### Silicon vacancies, calculated maximum shift of a host atom, outward shift of the neighbours and defect formation energy

This table covers 6 silicon vacancies. Listed are maximum shift of a host atom, outward shift of the neighbours and defect formation energy, calculated at the PBE level with SIESTA 5.4.2.

```
crystal	crystal structure	defect	max. shift of a host atom (Å)	mean outward shift of neighbours (Å)	defect formation energy (eV)
Si3Ge5	P-43m	Si vacancy, cell of 31 atoms	0.374	-0.3	2.62
Si2Sn3	R-3m	Si vacancy (next to 4 Sn), cell of 29 atoms	1.930	-0.5	0.75
Si6SnC	R3m	Si vacancy (next to 3 Si and 1 Sn), cell of 31 atoms	0.893	-0.3	1.15
TiPtSi	I-4m2	Si vacancy, −0.8% biaxial strain in the (001) plane, cell of 23 atoms	0.057	0.1	3.89
Si3N4	I-43d	Si vacancy, cell of 27 atoms	0.147	0.1	7.27
Li15Si4	I-43d	Si vacancy, cell of 37 atoms	0.186	0.1	0.00
```

Values of maximum shift of a host atom range from 0.057 Å for the Si vacancy in TiPtSi to 1.930 Å for the Si vacancy in Si2Sn3. Outward shift of the neighbours generally runs against maximum shift of a host atom: crystals whose maximum shift of a host atom is larger mostly have a smaller outward shift of the neighbours.

All defects are neutral, and the energies refer to exchange of atoms with the pure elements.